The table lists band gap and ionisation energy for 12 films that contain sulfur, calculated with PBE+D3(BJ) in Quantum ESPRESSO. Structures were relaxed beforehand with PBEsol.

| crystal | crystal structure | film | band gap (eV) | ionisation energy (eV) |
|---|---|---|---|---|
| AgBiS2(11-20) | R-3m | 8.0 Å | 0.84 | 4.7 |
| Cd2HgSe2S(100) | Imm2 | 6.4 Å | 1.17 | 5.5 |
| Cd2HgSeS2(11-20) | P3m1 | 8.4 Å | 1.22 | 5.7 |
| NaBiSeS(11-20) | R3m | 8.2 Å | 1.68 | 4.8 |
| BaS(110) | rock salt | 15.7 Å | 1.69 | 3.8 |
| Cd2SeS(11-20) | P3m1 | 8.4 Å | 1.75 | 5.9 |
| CdS(11-20) | wurtzite | 10.3 Å | 1.78 | 6.0 |
| Li2Ga2SeS3(11-20) | – | 8 Å, Se at the surface | 2.00 | 6.0 |
| LiGaS2(11-20) | – | 8 Å, S at the surface | 2.15 | 6.1 |
| Li2Ga2S3O(11-20) | – | 8 Å, O at the surface | 2.29 | 5.8 |
| InAgTeS(11-20) | R3m | 4.0 Å | 2.53 | 5.8 |
| RbSO2F(001) | P2_1/m | 6.8 Å | 4.47 | 6.3 |

As a rule, the entries with larger band gaps also show higher ionisation energies. BaS(110) and Cd2HgSe2S(100) go against this: BaS(110) has the larger band gap (1.69 eV against 1.17 eV), yet its ionisation energy is lower, 3.8 eV against 5.5 eV.

Likewise, Li2Ga2S3O(11-20) has a larger band gap than CdS(11-20), with 2.29 eV against 1.78 eV, but a lower ionisation energy, with 5.8 eV against 6.0 eV. Of all entries, RbSO2F(001) reaches the largest band gap (4.47 eV), while AgBiS2(11-20) has the smallest (0.84 eV).